Calculated minimum direct gap and lattice parameter a for crystals of space group P-4m2 that contain arsenic

We have now calculated the minimum direct gap and lattice parameter a for 9 crystals of space group P-4m2 that contain arsenic, using LAK in VASP, and the results are collected in the table. The mean atomic mass is not a calculated result. It follows directly from the formula.

\begin{tabular}{lrrr}
\hline
crystal & mean atomic mass (u) & minimum direct gap (eV) & a (Å) \\
\hline
Ga3InAs4 & 77.96 & 0.651 & 4.1548 \\
In2AsP & 83.88 & 0.761 & 4.3080 \\
GaInAsP & 72.61 & 1.021 & 4.1470 \\
GaBAs2 & 57.59 & 1.143 & 3.7043 \\
Al2SbAs & 62.66 & 1.319 & 4.2401 \\
AlInAs2 & 72.91 & 1.351 & 4.2117 \\
Ga2AsP & 61.34 & 1.711 & 3.9780 \\
GaAlAs2 & 61.64 & 1.722 & 4.0640 \\
Al2AsP & 39.96 & 2.226 & 3.9676 \\
\hline
\end{tabular}

Where the mean atomic mass is higher, the lattice parameter a is usually larger too. A case that breaks the pattern is Ga3InAs4 next to Al2SbAs. Its mean atomic mass is higher, 77.96 u compared with 62.66 u, and still its lattice parameter a is smaller, 4.1548 Å compared with 4.2401 Å. The lattice parameter a grows steadily along Al2AsP 3.9676 Å, Ga2AsP 3.9780 Å, In2AsP 4.3080 Å, where only one element moves down its group. At the top end of the lattice parameter a column is In2AsP (4.3080 Å), and at the bottom end is GaBAs2 (3.7043 Å). The mean lattice parameter a is 4.2054 Å among the 4 crystals that contain indium and 3.9908 Å among those that don't.